For 16 crystals that contain barium, the volume per atom and density below were calculated with PET-OMAD-S using UPET 0.3.1. Mean atomic mass is derived from composition and is not a calculated result.

```
crystal                    volume per atom (Å³)  density (g/cm³)  mean atomic mass (u)
BaGe3 (R-3m)                              24.23             6.09                  88.8
BaCuP (P6_3/mmc)                          22.54             5.69                  77.3
BaTi2SnS6 (P4/mmm)                        21.05             4.29                  54.4
BaNi2P2 (I4/mmm)                          17.76             5.92                  63.3
Ba2PbO4 (I4/mmm)                          17.65             7.34                  78.0
BaCdO2 (P4/mmm)                           17.24             6.78                  70.4
BaSeO3 (P2_1/m)                           17.14             5.12                  52.9
Ba2LaTaO6 (Fm-3m)                         16.53             6.93                  69.1
Ba2SnO4 (I4/mmm)                          16.28             6.66                  65.3
Ba3CaNb2O9 (P-3m1)                        14.52             5.96                  52.1
BaScO3 (cubic perovskite)                 14.23             5.37                  46.1
BaTiF6 (R-3m)                             14.19             4.38                  37.4
Ba2ZrNbO6 (P4/mmm)                        14.11             6.53                  55.5
Ba2ScNbO6 (P4/mmm)                        13.82             6.11                  50.9
Ba2HfTiO6 (Pmm2)                          13.58             7.30                  59.7
Ba2ZrTiO6 (P4/mmm)                        13.57             6.24                  51.0
```

BaGe3 has the largest volume per atom in the table (24.23 Å³), Ba2ZrTiO6 the smallest volume per atom (13.57 Å³). As a rule, the volume per atom is larger where the mean atomic mass is higher. The tendency fails for Ba2LaTaO6 compared with BaTi2SnS6: mean atomic mass 69.1 u against 54.4 u, yet volume per atom 16.53 Å³ against 21.05 Å³, so its volume per atom is smaller despite its higher mean atomic mass. Likewise, the mean atomic mass of Ba2HfTiO6 is higher than that of Ba3CaNb2O9 (59.7 u against 52.1 u), while its volume per atom is smaller (13.58 Å³ against 14.52 Å³). For BaCuP the mean atomic mass is 77.3 u and the volume per atom is 22.54 Å³. For Ba2PbO4 they are 78.0 u and 17.65 Å³, so only the volume per atom differs clearly. Crystals that contain oxygen (11 in the table) average 15.33 Å³ in volume per atom, the remaining ones 19.95 Å³.